# Density and volume per atom across crystals of space group R-3m

Calculations with LDA, run in ABINIT 10.8.3, supply the density and volume per atom of the 17 crystals of space group R-3m in the table. The mean atomic mass does not come from the calculations but follows directly from the formula.

| crystal | density (g/cm³) | volume per atom (Å³) | mean atomic mass (u) |
|---|---|---|---|
| MnIr | 16.8 | 12.23 | 124 |
| P | 3.4 | 15.03 | 31 |
| PtIr | 22.5 | 14.30 | 194 |
| In | 7.8 | 24.57 | 115 |
| MnO2 | 4.8 | 10.10 | 29 |
| SnO2 | 6.9 | 12.08 | 50 |
| As | 6.1 | 20.37 | 75 |
| MoS2 | 5.4 | 16.44 | 53 |
| Sb | 6.9 | 29.48 | 122 |
| CuPt | 16.4 | 13.07 | 129 |
| NaTiO2 | 4.2 | 10.05 | 26 |
| Nb2CN | 8.3 | 10.65 | 53 |
| FeO | 6.6 | 9.06 | 36 |
| PdRh | 12.7 | 13.68 | 105 |
| CuPd | 11.1 | 12.67 | 85 |
| CuAu | 15.4 | 14.07 | 130 |
| PdPt | 17.4 | 14.41 | 151 |

At the top of the range in density stands PtIr with 22.5 g/cm³. At the bottom stands P with 3.4 g/cm³. The mean atomic mass and the density mostly rise together in this table.

Sb and CuPd run against this trend: Sb has the higher mean atomic mass (122 u against 85 u), yet its density is lower, 6.9 g/cm³ against 11.1 g/cm³. Although its atoms are heavier, Sb is less dense than CuPd. The reason is the volume per atom, which is 29.48 Å³ for Sb and 12.67 Å³ for CuPd. Of the crystals in the table, 3 contain platinum. Their mean density is 18.8 g/cm³, against 8.3 g/cm³ for the remainder. LDA tends to give slightly smaller volumes than measurement, so its densities are usually slightly too high.